# Results for films with (11-20) faces that contain nitrogen: ionisation energy, electron affinity and minimum direct gap

Here are the ionisation energy, electron affinity and minimum direct gap of 10 films with (11-20) faces that contain nitrogen. None of these values is taken from experiment: each comes from my own HSEsol calculation in VASP. I took the crystal structures from earlier relaxations with PBE.

| crystal | crystal structure | film | ionisation energy (eV) | electron affinity (eV) | minimum direct gap (eV) |
|---|---|---|---|---|---|
| InN(11-20) | wurtzite | 5.4 Å | 5.95 | 4.78 | 1.170 |
| ScInN2(11-20) | R-3m | 6.6 Å | 5.02 | 3.77 | 1.254 |
| HgSnPN(11-20) | P3m1 | 7.9 Å | 5.75 | 4.48 | 1.353 |
| Al2InP2N(11-20) | P3m1 | 5.6 Å | 5.72 | 4.32 | 1.481 |
| AlGaPN(11-20) | R3m | 7.1 Å | 5.94 | 4.18 | 1.762 |
| B2PN(11-20) | R3m | 5.8 Å | 5.94 | 3.93 | 2.027 |
| ScAlGaN3(11-20) | P3m1 | 9.2 Å | 5.09 | 2.99 | 2.102 |
| Sc2AlInN4(11-20) | P3m1 | 6.9 Å | 5.19 | 2.64 | 2.550 |
| Al2PN(11-20) | P3m1 | 3.5 Å | 6.38 | 2.86 | 3.647 |
| BN(11-20) | wurtzite | 10.2 Å | 7.64 | 2.22 | 5.688 |

I find the largest minimum direct gap for BN(11-20) (5.688 eV) and the smallest for InN(11-20) (1.170 eV). The minimum direct gap and the electron affinity tend to move in opposite directions: where the minimum direct gap is larger, the electron affinity is mostly smaller. The tendency does not hold for Al2InP2N(11-20) and ScInN2(11-20): although the minimum direct gap of Al2InP2N(11-20) (1.481 eV) is larger than that of ScInN2(11-20) (1.254 eV), the electron affinity of Al2InP2N(11-20) (4.32 eV) is larger than that of ScInN2(11-20) (3.77 eV).